Density and density of states near the Fermi level for a set of crystals that contain germanium

Below, 18 crystals that contain germanium are listed together with their density and density of states near the Fermi level. All values were obtained from calculations with PBE in VASP.

```
crystal,density (g/cm³),DOS within 0.2 eV of the Fermi level (states/eV per atom)
CaGeCO (P3m1),3.319,0.99
Si5Ge2Pb (R3m),4.360,0.11
TiGeSe4 (Cmmm),5.080,0.42
SiGe3Sn4 (P3m1),5.090,0.04
BaLaZn2Ge2 (P-6m2),5.933,0.44
Cd2CuGeO4 (Cm),6.005,0.31
TiMoSi2Ge2 (F222),6.437,0.47
SiGePbC (R3m),6.476,0.09
VGe3 (Pm-3n),6.741,0.56
TiNbGe4 (F222),7.315,0.36
NiGe (NiAs type),7.658,0.51
FeGe (NiAs type),7.808,0.50
Ni3RuSiGe3 (Pm),7.906,0.29
Ni2PdRuGe4 (Pm),8.613,0.36
CoPdGe (P3m1),9.376,0.88
Hf3GeSn2 (P-6m2),10.013,0.46
Pt4Si3Ge3 (P-6m2),10.378,0.36
HfTaSiGe (Pmmm),11.029,0.42
```

No clear relation between the density and the density of states near the Fermi level is apparent in this table. With 11.029 g/cm³, the density of HfTaSiGe is the highest in the table. That of CaGeCO, 3.319 g/cm³, is the lowest.